**Shear modulus and minimum direct gap of crystals that contain nitrogen**

In the following table, 10 crystals that contain nitrogen are compared by their shear modulus and minimum direct gap. These values come from calculations with PBE in GPAW.

\begin{tabular}{lrr}
\hline
crystal & shear modulus (GPa) & minimum direct gap (eV) \\
\hline
Sc2AlN3 (I4/mmm) & 158 & 0.44 \\
Zr5SiN8 (F-43m) & 74 & 0.95 \\
Sc2InN3 (P-3m1) & 116 & 2.13 \\
YN (rock salt) & 122 & 0.62 \\
Sc2AlN3 (P-3m1) & 148 & 1.87 \\
ZrSi5N8 (R-3m) & 176 & 1.57 \\
Y2ScInN4 (Cm) & 94 & 1.38 \\
AlCuNCl (P3m1) & 40 & 1.97 \\
BN (zinc blende) & 382 & 8.79 \\
NaYZnN2 (I4mm) & 44 & 0.96 \\
\hline
\end{tabular}

For this set of crystals, the minimum direct gap does not follow the shear modulus in any obvious way. Looking at the shear modulus, the two ends of the range are BN with 382 GPa and AlCuNCl with 40 GPa.